### Grüneisen parameter, density, elastic constant C12 and Young's modulus of crystals that contain beryllium

We calculate the Grüneisen parameter, density, elastic constant C12 and Young's modulus of 6 crystals that contain beryllium. We use PBEsol and run the calculations in VASP. The table below shows the results.

| crystal | structure | Grüneisen parameter at 300 K | density (g/cm³) | C12 (GPa) | Young's modulus (GPa) |
|---|---|---|---|---|---|
| BeSnSb2 | I-42d | 0.6 | 5.57 | 38.7 | 77 |
| ZnBeTeSe | R3m | 0.9 | 5.21 | 39.1 | 87 |
| HfBeSi | P6_3/mmc | 1.4 | 8.64 | 75.6 | 297 |
| Hf3Be | P6_3/mmc | 1.2 | 12.41 | 86.3 | 115 |
| TaBeSi | P6_3/mmc | 1.8 | 9.58 | 114.8 | 307 |
| BePd | CsCl type | 1.9 | 8.74 | 158.0 | 191 |

ZnBeTeSe shows the lowest density, 5.21 g/cm³. Hf3Be shows the highest, 12.41 g/cm³. Crystals with a higher density mostly have a higher elastic constant C12 as well. BePd has a density of 8.74 g/cm³ and an elastic constant C12 of 158.0 GPa. Hf3Be has a higher density, 12.41 g/cm³. Its elastic constant C12, 86.3 GPa, is nonetheless lower. This pair goes against the trend. HfBeSi and BePd match closely in density, at 8.64 g/cm³ and 8.74 g/cm³. In elastic constant C12 they differ clearly, with 75.6 GPa and 158.0 GPa.